Calculations with r2SCAN-L in VASP supplied the minimum direct gap and volume per atom of the 14 crystals of three elements shown in the table. Mean atomic masses in the table follow from the formulas and are not outputs of the calculations.

| crystal | structure | minimum direct gap (eV) | mean atomic mass (u) | volume per atom (Å³) |
|---|---|---|---|---|
| Al2InAs3 | P3m1 | 1.14 | 65.59 | 24.69 |
| BaPH | R3m | 1.38 | 56.44 | 24.44 |
| SbNO | I2_12_12_1 | 1.51 | 50.59 | 19.63 |
| Cu2SiS3 | Cmc2_1 | 1.63 | 41.89 | 17.54 |
| B5SbAs4 | R3m | 1.73 | 47.55 | 14.66 |
| LaSc3N4 | P-43m | 2.23 | 41.23 | 16.12 |
| SrSnO3 | R-3c | 2.27 | 50.87 | 13.42 |
| SrSnO3 | cubic perovskite | 2.48 | 50.87 | 13.54 |
| ScGaN2 | R-3m | 2.98 | 35.67 | 10.45 |
| MgZrN2 | P3m1 | 3.13 | 35.89 | 12.66 |
| Sc2ZnO4 | R3m | 3.20 | 31.33 | 12.31 |
| SrHfO3 | R-3c | 4.48 | 62.82 | 13.65 |
| Lu2Si2O7 | C2/m | 4.91 | 47.10 | 12.62 |
| HfSiO4 | I4_1/amd | 5.98 | 45.10 | 10.73 |

Where the minimum direct gap is larger, the volume per atom is usually smaller. Take SrHfO3 and ScGaN2. The minimum direct gap of SrHfO3 is larger, 4.48 eV against 2.98 eV, but its volume per atom, 13.65 Å³, is larger than that of ScGaN2, 10.45 Å³. Of all entries, the largest volume per atom belongs to Al2InAs3 (24.69 Å³) and the smallest volume per atom to ScGaN2 (10.45 Å³).